### Transverse speed of sound and band gap for a set of crystals of space group C2/m

Each row of the table is one of 13 crystals of space group C2/m, and the columns give its transverse speed of sound and band gap. The numbers were calculated in the unnamed plane-wave code with PBEsol.

```
crystal     transverse speed of sound (km/s)  band gap (eV)
NaCu7O4                                  0.9            0.9
CdPb5S6                                  1.9            0.7
TaPt5                                    2.3            0.0
LaGa2Ag3O6                               2.3            1.0
Zn2CdC3N6                                2.6            2.1
AlGa2Ag3O6                               2.8            1.0
HfZn3Al2Ga                               2.8            0.0
Hf6Al2CN                                 3.0            0.0
Al2NiS4                                  3.5            0.4
Ca2Ge3O8                                 3.6            3.2
HfMo2N3                                  4.4            0.0
Mg2SiGeO6                                4.5            3.6
Zr6C5                                    4.8            0.0
```

Knowing the transverse speed of sound of a crystal in this table tells you little about its band gap. If you separate the 5 crystals that contain oxygen from the others, their mean band gap is 1.9 eV, against 0.4 eV for the remainder.